Volume per atom, density of states near the Fermi level and density across crystals of space group C2/m

The rows hold 10 crystals of space group C2/m. Their volume per atom, density of states near the Fermi level and density are calculated values, obtained with PBEsol in GPAW. Unlike the other values, mean atomic mass is taken directly from the formula.

| crystal | volume per atom (Å³) | DOS within 0.2 eV of the Fermi level (states/eV per atom) | mean atomic mass (u) | density (g/cm³) |
|---|---|---|---|---|
| FeNiW4B4 | 10.16 | 0.39 | 89.31 | 14.594 |
| In6FeMo | 19.61 | 0.58 | 105.09 | 8.897 |
| Ni3Sn4 | 17.41 | 0.41 | 92.99 | 8.868 |
| GeSn | 22.51 | 0.44 | 95.67 | 7.059 |
| Ga3Ge | 18.22 | 0.41 | 70.45 | 6.420 |
| Ge4C | 18.05 | 0.07 | 60.51 | 5.567 |
| Li3Al2Bi2 | 22.87 | 0.22 | 70.39 | 5.112 |
| Al5Ag | 16.30 | 0.36 | 40.46 | 4.122 |
| Al7Cu | 15.50 | 0.38 | 31.55 | 3.381 |
| Na6ZnCd2 | 28.21 | 0.48 | 47.57 | 2.801 |

The density of FeNiW4B4 is the highest here, at 14.594 g/cm³. That of Na6ZnCd2 is the lowest, at 2.801 g/cm³. Sort the rows by mean atomic mass, and the density mostly rises along with it. One exception is GeSn. Its mean atomic mass is higher than that of FeNiW4B4, 95.67 u against 89.31 u. Yet its density is lower, 7.059 g/cm³ against 14.594 g/cm³. Volume per atom decides this case. It is 22.51 Å³ for GeSn and 10.16 Å³ for FeNiW4B4. Density is mean atomic mass over that volume, so GeSn is less dense despite its heavier atoms.